This table gives the mean nearest-neighbour distance and surface energy of 19 films with (100) faces. The values come from r2SCAN calculations run in the unnamed code.

```
crystal	crystal structure	film	mean nearest-neighbour distance (Å)	surface energy (J/m²)
In3Ru(100)	P4_2/mnm	7.0 Å	2.59	1.46
ZrSi(100)	Pnma	3.5 Å	2.55	2.41
Nb8Au(100)	I4/mmm	19.3 Å	2.79	2.91
Y2AlSi2(100)	Immm	8.2 Å	2.66	1.49
MgZnO2(100)	Cmmm	15.5 Å	1.92	3.19
GaIn3Te4(100)	I-42m	12.4 Å	2.88	0.17
GaNi7P2(100)	I4/mmm	5.4 Å	2.24	1.86
Na3VO4(100)	I-42m	5.0 Å	1.88	0.77
W5Mo2(100)	Fmmm	7.9 Å	2.56	4.05
ThBi2(100)	P4/nmm	9.0 Å	3.21	0.89
ZrGeO4(100)	C2/m	11.2 Å	1.85	0.67
CuAuSn(100)	I4/mmm	4.1 Å	2.59	0.88
Al2CuAsSe2(100)	I-4m2	5.9 Å	2.39	0.70
Al2Ru(100)	Fddd	5.9 Å	2.47	2.56
ZrO2(100)	Pca2_1	5.3 Å	2.01	1.33
SrCaSb(100)	I4/mmm	12.1 Å	3.28	0.74
RuB2(100)	Pmmn	4.3 Å	1.86	2.88
MgSb2O6(100)	P4_2/mnm	7.0 Å	1.94	1.46
InAu3Sb2(100)	I4/mmm	4.0 Å	2.67	0.45
```

The mean nearest-neighbour distance and the surface energy show no clear relation in this table. The mean nearest-neighbour distance ranges from 1.85 Å for ZrGeO4(100) to 3.28 Å for SrCaSb(100).